# Computed density of states near the Fermi level, mean nearest-neighbour distance and density for crystals of four elements

Below are density of states near the Fermi level, mean nearest-neighbour distance and density for 13 crystals of four elements. All numbers come from our own r2SCAN calculations in the unnamed code.

| crystal | structure | DOS within 0.2 eV of the Fermi level (states/eV per atom) | mean nearest-neighbour distance (Å) | density (g/cm³) |
|---|---|---|---|---|
| LaTi2BiO6 | R32 | 0.415 | 2.0899 | 7.35 |
| TiTaNb2C4 | P2/m | 0.331 | 2.2101 | 8.77 |
| LiOsPb2O6 | Fm-3m | 0.313 | 2.0778 | 9.57 |
| PdIrSiGe | Pm | 0.181 | 2.4384 | 10.93 |
| Sc6In2CN | Fm-3m | 0.343 | 2.4312 | 4.79 |
| Sc2Ga4FeGe2 | I4/mmm | 0.359 | 2.5569 | 6.17 |
| TaAlNiRu | P4mm | 0.890 | 2.5942 | 10.95 |
| YPt2PbP | P4/nmm | 0.383 | 2.6643 | 11.73 |
| TiMo2CN2 | P-6m2 | 0.340 | 2.1593 | 7.75 |
| La2TiPtS6 | Fm-3m | 0.279 | 2.5625 | 5.58 |
| La2TiFeO6 | Fm-3m | 0.237 | 2.1099 | 6.54 |
| KLaTi2Se6 | P4/mmm | 0.246 | 2.6877 | 4.96 |
| ZrTiMo2Si4 | Pmm2 | 0.565 | 2.5421 | 5.87 |

KLaTi2Se6 has the largest mean nearest-neighbour distance in the table, at 2.6877 Å, and LiOsPb2O6 the smallest, at 2.0778 Å. For this set, knowing the density of states near the Fermi level tells us little about the mean nearest-neighbour distance.